This table covers 10 crystals of space group Cm. Their formation energy and Young's modulus were obtained from calculations with PET-MAD-S 1.6+D3(BJ) in UPET.

| crystal | formation energy (eV/atom) | Young's modulus (GPa) |
|---|---|---|
| GaB5PN5 | -0.9991 | 134.8 |
| Al4GaAs5 | -0.5658 | 100.9 |
| Al2In2BAs5 | -0.2845 | 99.9 |
| Ga3In3Sb2N4 | -0.0825 | 77.3 |
| Ga2InSb3 | -0.1827 | 67.1 |
| GaInSb2 | -0.1785 | 62.0 |
| InBiSb4Te9 | -0.2235 | 42.8 |
| Bi2Sb2Te3S3 | -0.2876 | 42.6 |
| Ga5InTe6 | -0.4355 | 38.9 |
| Br2Cl3F3 | -0.5371 | 21.4 |

Knowing the Young's modulus of one of these crystals gives little indication of its formation energy. The formation energy ranges from -0.9991 eV/atom for GaB5PN5 to -0.0825 eV/atom for Ga3In3Sb2N4.